Here we give the Poisson's ratio, elastic constant C13 and bulk modulus for 10 crystals of space group P6/mmm. These are calculated values, obtained with PET-OMat-S in UPET.

| crystal | Poisson's ratio | C13 (GPa) | bulk modulus (GPa) |
|---|---|---|---|
| YbPt5 | 0.3230 | 124 | 188 |
| MoB2 | 0.2668 | 215 | 281 |
| YGa2 | 0.2061 | 41 | 67 |
| In2Ni3Au | 0.3502 | 68 | 109 |
| GdPt5 | 0.3127 | 120 | 180 |
| Li2Zn | 0.2460 | 8 | 28 |
| LaPd3Pt2 | 0.3441 | 97 | 139 |
| Ta | 0.4042 | 69 | 186 |
| YPt4B | 0.3407 | 127 | 182 |
| LaOs3Si2 | 0.3367 | 157 | 203 |

Where the bulk modulus is higher, the elastic constant C13 is usually higher too. The trend has exceptions. Ta has a higher bulk modulus than GdPt5 (186 GPa against 180 GPa), yet its elastic constant C13, 69 GPa, is lower than that of GdPt5, 120 GPa. MoB2 has the highest elastic constant C13 in the set, at 215 GPa, while the lowest elastic constant C13 belongs to Li2Zn, at 8 GPa.